# Results for crystals of space group P-4m2 that contain carbon: mean nearest-neighbour distance and density

Listed below are 16 crystals of space group P-4m2 that contain carbon together with their mean nearest-neighbour distance and density, as obtained from calculations with PBE in the unnamed plane-wave code. Mean atomic masses are also listed. They follow from the formula of each crystal rather than from the calculations.

```
crystal,mean atomic mass (u),mean nearest-neighbour distance (Å),density (g/cm³)
GePb2C,124.76,2.49,7.944
GeC3,27.17,1.73,5.178
Sc2Co3Ru3C2,59.39,2.12,7.978
TiSiC2,24.99,1.95,3.493
GeSnC14,22.47,1.67,4.862
MoSiC2,37.01,1.95,5.180
Ti3C2F,31.10,2.20,4.417
Al2Fe3Mo3C2,53.34,2.13,6.989
WSiC2,58.99,1.95,8.204
Si3C,24.07,2.07,2.687
GePb4C3,117.18,2.40,8.630
Sc2Cu3Ru3C2,60.78,2.16,7.681
Mn3Zn2Cr3C2,47.56,2.09,6.798
VSiC2,25.76,1.92,3.827
Si2GeC,35.20,2.08,3.822
Sc2Fe3Ru3C2,58.47,2.13,7.779
```

- Among the entries, GePb2C has the largest mean nearest-neighbour distance, at 2.49 Å, and GeSnC14 has the smallest mean nearest-neighbour distance, at 1.67 Å.
- Ordering the crystals by mean atomic mass shows that the mean nearest-neighbour distance mostly follows. Those with a higher mean atomic mass usually have a larger mean nearest-neighbour distance.
- Against this tendency, WSiC2 has a higher mean atomic mass than Ti3C2F (58.99 u and 31.10 u) but a smaller mean nearest-neighbour distance (1.95 Å and 2.20 Å).